## Calculated formation energy and volume per atom of crystals of space group Cm that contain arsenic

This table contains the formation energy and volume per atom of 11 crystals of space group Cm that contain arsenic. All values were obtained from calculations with PBE in SIESTA. Volumes calculated with PBE tend to be slightly larger than measured values, so that the resulting densities are slightly underestimated.

```
crystal        formation energy (eV/atom)  volume per atom (Å³)
AlGa2As3N6                        -0.1908                  14.1
InB2AsN2                          -0.1175                  16.9
Y2Sc3InAs6                        -1.1782                  22.8
Al5SbAs3P3                        -0.3683                  23.1
Al4Ga2InAs6P                      -0.4332                  24.2
Al4GaIn2As6P                      -0.4174                  25.0
AlGaInAs3                         -0.3641                  25.7
Al4In4SbAs3P4                     -0.3348                  26.1
AlGa3Sb2As2                       -0.2529                  27.2
SbAs3Te5Se                        -0.0489                  29.3
GaInSbAs                          -0.1935                  30.3
```

For the crystals considered here, the formation energy and the volume per atom vary largely independently of each other.